Data on crystals that contain lithium: density and maximum atomic spin moment

The table below lists the density and maximum atomic spin moment of 12 crystals that contain lithium, calculated with PBE in the unnamed plane-wave code. Mean atomic masses were obtained from the formulas, not from the calculations.

```
crystal         structure  mean atomic mass (u)  density (g/cm³)  max. spin moment of an atom (μB)
LiFeAsO4             Pnma                 28.81            4.165                             3.340
LiCoF4             P2_1/c                 23.64            3.472                             2.941
Li2MoF6          P4_2/mnm                 24.87            3.525                             1.075
Na3LiFe4O8             P1                 26.71            3.365                             3.243
SrLiTiH6            F-43m                 16.50            2.184                             0.523
Cs2LiMoF6           Fm-3m                 48.27            4.726                             1.715
Li2MnF6          P4_2/mnm                 20.31            3.136                             2.387
Li2TiCoO4             P-1                 23.08            4.265                             2.415
Li4MnCo3O8           P2/m                 24.22            4.720                             2.515
Li2MnFeAs2O8       Pmc2_1                 28.75            4.068                             4.119
Li2CuW2O8             P-1                 44.08            6.495                             0.606
Li4Mn3FeAs4O16         Pm                 28.72            4.024                             4.129
```

The maximum atomic spin moment and the mean atomic mass show no clear relation in this table. Averaged over the 4 crystals that contain iron, the maximum atomic spin moment is 3.708 μB, compared with 1.772 μB for the rest.